The table below lists the net spin moments per atom of 12 crystals that contain tellurium, as calculated with LDA in SIESTA. All calculations start from geometries that had been relaxed with PBE+D3(BJ). Unlike the other columns, the mean atomic mass is determined by the formula alone and was not calculated.

```
crystal     structure  mean atomic mass (u)  net moment per atom (μB)
VPtTe4           P2/m                 126.1                     0.258
HfVTe4           P2/m                 123.3                     0.215
Hf3V2Te10       P-3m1                 127.6                     0.162
VBiTe4         Pmn2_1                 128.4                     0.157
VBiTe4          P-6m2                 128.4                     0.133
VWTe2Se2         P3m1                 108.0                     0.130
VMoTe2S2         P3m1                  77.7                     0.110
V2Pt2TeS7        P3m1                  70.3                     0.079
MgTiP2Te6          C2                  90.0                     0.013
Re4TeSe3S4       P3m1                 103.1                     0.000
VAsTe2Se2        P2/m                  89.8                     0.000
ReWTeS3          P3m1                  99.0                     0.000
```

For the 9 crystals that contain vanadium, the net spin moment per atom averages 0.138 μB. The other crystals have a mean value of 0.004 μB. As a rule, those crystals whose net spin moment per atom is larger also have a mean atomic mass that is higher. Not every crystal fits. VMoTe2S2 has a larger net spin moment per atom than Re4TeSe3S4 (0.110 μB against 0.000 μB), but a lower mean atomic mass (77.7 u against 103.1 u).

Not every crystal considered here is necessarily one that can be made, because calculations of this kind do not show this, and some exist only on paper.